# Crystals that contain arsenic: calculated elastic constant C11, Young's modulus and elastic constant C44

The table lists the elastic constant C11, Young's modulus and elastic constant C44 of 14 crystals that contain arsenic, calculated at the optB88-vdW level with CP2K.

<table>
<tr><th>crystal</th><th>structure</th><th>C11 (GPa)</th><th>Young's modulus (GPa)</th><th>C44 (GPa)</th></tr>
<tr><td>CdPbAs2</td><td>I-42d</td><td>55</td><td>44.4</td><td>23</td></tr>
<tr><td>SrCa2As2</td><td>P-3m1</td><td>71</td><td>56.4</td><td>32</td></tr>
<tr><td>AlInSbAs</td><td>P3m1</td><td>85</td><td>64.4</td><td>20</td></tr>
<tr><td>AlGaSbAs</td><td>P3m1</td><td>104</td><td>82.8</td><td>27</td></tr>
<tr><td>AlInAsP</td><td>P3m1</td><td>109</td><td>84.9</td><td>27</td></tr>
<tr><td>Al2SbAs</td><td>R3m</td><td>107</td><td>86.4</td><td>31</td></tr>
<tr><td>GaAlAs2</td><td>P-4m2</td><td>125</td><td>100.0</td><td>51</td></tr>
<tr><td>AlGa2As2P</td><td>I-4m2</td><td>132</td><td>107.0</td><td>55</td></tr>
<tr><td>AgAsN2</td><td>I-42d</td><td>170</td><td>107.5</td><td>48</td></tr>
<tr><td>Al3As2P</td><td>I-4m2</td><td>140</td><td>110.5</td><td>57</td></tr>
<tr><td>Al3BAs2P2</td><td>P3m1</td><td>149</td><td>125.0</td><td>40</td></tr>
<tr><td>NbAs</td><td>I4_1md</td><td>259</td><td>205.0</td><td>70</td></tr>
<tr><td>TaAs</td><td>I4_1md</td><td>276</td><td>226.8</td><td>82</td></tr>
<tr><td>TaAs</td><td>WC type</td><td>237</td><td>256.6</td><td>173</td></tr>
</table>

The elastic constant C44 ranges from 20 GPa for AlInSbAs to 173 GPa for TaAs (WC type). A higher Young's modulus is, for the most part, accompanied by a higher elastic constant C44. A counterexample is given by Al3BAs2P2 and AlGa2As2P. With a Young's modulus of 125.0 GPa, Al3BAs2P2 exceeds AlGa2As2P (107.0 GPa) in this respect, but its elastic constant C44, 40 GPa, is lower than the 55 GPa found for AlGa2As2P.

Whether all of these crystals can actually be made is not determined by calculations of this type, and some exist only in theory.